Table of volume per atom and formation energy: crystals of space group Pmm2

I used the unnamed code with PBEsol to calculate the volume per atom and formation energy of the 12 crystals of space group Pmm2 in this table.

```
crystal	volume per atom (Å³)	formation energy (eV/atom)
Ba10Al10InSn	31.19	-0.3456
CaMnAsBr	23.49	-0.6420
MnFe2Ni5Pd4	12.28	-0.0616
Sn4TeO7	15.16	-1.3221
ZrNbPb2O6	13.87	-2.2649
Na2Ag8Te3Se3	23.34	-0.1954
Zr2Hf4Ni3Pt3Ge6	17.72	-0.8860
CsRbPb2IBr2Cl3	39.23	-1.3991
HgPbSeS	31.61	-0.2101
Nb3VN4	9.95	-1.2732
Au6GeSn	17.86	-0.0226
CuPd5Sn2	15.38	-0.4721
```

The formation energy and the volume per atom do not appear to be related in any clear way here. I split the table: the 3 crystals that contain lead average -1.2914 eV/atom in formation energy, the remaining ones -0.5801 eV/atom.